20 films with (100) faces are listed below with their surface energy, work function and density of states near the Fermi level. All values were calculated with PBEsol in VASP 6.6.1.

| crystal | crystal structure | film | surface energy (J/m²) | work function (eV) | DOS within 0.2 eV of the Fermi level (states/eV per atom) |
|---|---|---|---|---|---|
| Ru2SiC(100) | P2_1 | 13.2 Å | 2.156 | 4.450 | 0.470 |
| CoPdSiGe(100) | P2_1 | 4.7 Å | 1.113 | 4.765 | 0.562 |
| InAg2IN2(100) | I-4m2 | 4.3 Å | 0.629 | 4.815 | 0.743 |
| NiPtMo(100) | Imm2 | 5.4 Å | 2.650 | 4.863 | 0.785 |
| IrW(100) | Pmma | 4.4 Å | 2.898 | 5.024 | 0.862 |
| Ag3Sn(100) | Pmmn | 11.9 Å | 0.771 | 4.529 | 0.287 |
| Ti2Ni2SiGe(100) | Pmn2_1 | 5.5 Å | 2.628 | 4.584 | 1.251 |
| PdPtSiGe(100) | Pmn2_1 | 5.3 Å | 1.494 | 4.700 | 0.456 |
| TiAl(100) | P4/nmm | 5.6 Å | 1.663 | 3.662 | 0.963 |
| Ti4MoN5(100) | C2/m | 12.9 Å | 2.926 | 4.084 | 0.428 |
| Nb2V2CN3(100) | Imm2 | 4.3 Å | 3.185 | 3.995 | 0.951 |
| TiMoSi2(100) | Imm2 | 6.2 Å | 2.226 | 3.834 | 0.642 |
| HfTiSiC(100) | Pmn2_1 | 4.6 Å | 2.349 | 3.420 | 0.627 |
| BaNi2AsP(100) | I4mm | 7.9 Å | 0.858 | 3.695 | 0.836 |
| MnAlGe(100) | P4/nmm | 3.9 Å | 1.635 | 4.525 | 0.835 |
| TiNbO4(100) | Cmmm | 13.2 Å | 0.744 | 4.828 | 0.484 |
| KLaNb2O6(100) | I-42m | 5.6 Å | 1.210 | 2.991 | 0.472 |
| MoSiGe(100) | Pnma | 6.2 Å | 2.248 | 4.938 | 0.580 |
| Mn2Fe2Co(100) | C2/m | 17.2 Å | 3.204 | 4.135 | 1.302 |
| TiGaSb(100) | Fdd2 | 5.3 Å | 0.908 | 4.460 | 0.791 |

The largest work function belongs to IrW(100), at 5.024 eV. The smallest work function belongs to KLaNb2O6(100), at 2.991 eV. The work function and the surface energy show no consistent connection here.